### Maximum zone-centre phonon frequency without LO shift and Poisson's ratio across crystals that contain oxygen

We calculate the maximum zone-centre phonon frequency without LO shift and Poisson's ratio of 8 crystals that contain oxygen with MACE-MPA-0, running MACE, and collect the results in this table.

```
crystal,structure,"max. phonon at Γ, no LO shift (cm⁻¹)",Poisson's ratio
Sr2VBiO6,P4/mmm,664.14,0.285
ZnTeO4,Pnma,769.27,0.326
MgZn2Cd2O5,C2/m,467.33,0.332
MgTeO,R3,419.57,0.406
MgVO3,Cmcm,939.30,0.352
Ba3ZrSn2O9,P-3m1,710.58,0.248
ZnGa4CdO8,F-43m,700.52,0.331
SiPbO3,cubic perovskite,489.44,0.296
```

Across these crystals, the maximum zone-centre phonon frequency without LO shift and the Poisson's ratio do not relate in any obvious pattern. With maximum zone-centre phonon frequencies without LO shift of 710.58 cm⁻¹ and 700.52 cm⁻¹, Ba3ZrSn2O9 and ZnGa4CdO8 are almost alike in this respect. Their Poisson's ratios, 0.248 and 0.331, are not. At 939.30 cm⁻¹, the maximum zone-centre phonon frequency without LO shift of MgVO3 is the highest in the table. MgTeO sits at the other end with 419.57 cm⁻¹. These calculations do not show whether all of these crystals can be made, and some exist only on paper.